# Tellurium vacancies in crystals that contain tellurium: maximum shift of a host atom and outward shift of the neighbours

Below are 13 tellurium vacancies in crystals that contain tellurium with their maximum shift of a host atom and outward shift of the neighbours, all calculated with PBE using GPAW 26.7.0.

```
crystal,crystal structure,defect,max. shift of a host atom (Å),mean outward shift of neighbours (Å)
Mg3Cd3Te5Se,P3m1,"Te vacancy (site 1 of 5), cell of 35 atoms",1.107,-0.45
MoTeS,–,"Te vacancy, sheet, cell of 35 atoms",0.149,-0.05
Cd8Te6SeS,Pmm2,"Te vacancy (site 1 of 3), cell of 31 atoms",1.116,-0.12
GeBi2Te4,–,"Te vacancy (next to 3 Bi and 3 Ge), sheet, cell of 27 atoms",0.332,-0.06
Cd5HgTe3S3,Pm,"Te vacancy (site 2 of 3), cell of 23 atoms",0.802,-0.14
SiTe2,–,"Te vacancy, sheet, cell of 35 atoms",0.278,0.28
BaTe,rock salt,"Te vacancy, cell of 31 atoms",0.065,0.06
Pt2TeSe3,–,"Te vacancy, sheet, cell of 23 atoms",0.268,-0.08
Bi4Te3Se3,–,"Te vacancy (3-fold site), sheet, cell of 19 atoms",0.329,-0.09
Ge5Te4S,Cm,"Te vacancy (site 3 of 4), cell of 29 atoms",0.647,-0.09
HfTeS,–,"Te vacancy, sheet, cell of 35 atoms",0.367,0.35
WTe2,–,"Te vacancy (site 1 of 2), sheet, cell of 35 atoms",0.119,0.09
MoTe2,–,"Te vacancy, sheet, cell of 35 atoms",0.164,-0.06
```

Crystals with a larger outward shift of the neighbours mostly have a smaller maximum shift of a host atom. The Te vacancy in HfTeS breaks this tendency: its outward shift of the neighbours is larger than that of the Te vacancy in MoTe2 (0.35 Å against -0.06 Å), yet its maximum shift of a host atom is larger (0.367 Å against 0.164 Å).

Compare the Te vacancy in SiTe2 with the Te vacancy in MoTeS as well. The outward shift of the neighbours of the Te vacancy in SiTe2 is larger (0.28 Å versus -0.05 Å), while its maximum shift of a host atom is larger (0.278 Å versus 0.149 Å), which is another exception. Of these, the Te vacancy in Cd8Te6SeS has the largest maximum shift of a host atom (1.116 Å) and the Te vacancy in BaTe the smallest maximum shift of a host atom (0.065 Å). Those that contain cadmium, 3 in all, average 1.008 Å in maximum shift of a host atom. The remaining crystals average 0.272 Å.